Calculated maximum gap near the Fermi level and maximum atomic spin moment for point defects in crystals that contain lutetium

The maximum gap near the Fermi level and maximum atomic spin moment in the following table were computed in VASP 6.6.1 with r2SCAN, for 9 point defects in crystals that contain lutetium. I should mention that the geometries were relaxed with PBEsol before these calculations were done.

```
crystal,crystal structure,defect,max. gap near the Fermi level (eV),max. spin moment of an atom (μB)
LuVS4,I4_1/amd,"Mo-doped, cell of 36 atoms",0.6,0.47
LaLuSc2Se6,P3m1,"Sc vacancy (site 2 of 2), cell of 29 atoms",1.0,0.31
LuH3O3,P6_3,"Ca-doped, cell of 28 atoms",4.6,0.07
LuNbSi2O8,I-4m2,"B-doped, cell of 36 atoms",2.8,0.19
LuAgO2,R-3m,"Mn-doped, cell of 28 atoms",1.1,3.95
LuScTa2O8,P2,"Ir-doped, cell of 24 atoms",2.1,1.15
Na3CaLuSe4,P-43m,"Na-on-Lu antisite, cell of 36 atoms",3.0,0.20
LuAl3O6,R3,"Hg-doped, cell of 40 atoms",4.0,0.13
LaLuO3,P-3m1,"Lu vacancy, cell of 29 atoms",4.6,0.29
```

On the whole, the maximum atomic spin moment tends to be smaller where the maximum gap near the Fermi level is larger. Compare Mn-doped LuAgO2 and Mo-doped LuVS4: the maximum gap near the Fermi level is larger for Mn-doped LuAgO2 (1.1 eV, against 0.6 eV), but the maximum atomic spin moment is larger (3.95 μB, against 0.47 μB). The maximum atomic spin moment ranges from 0.07 μB for Ca-doped LuH3O3 to 3.95 μB for Mn-doped LuAgO2.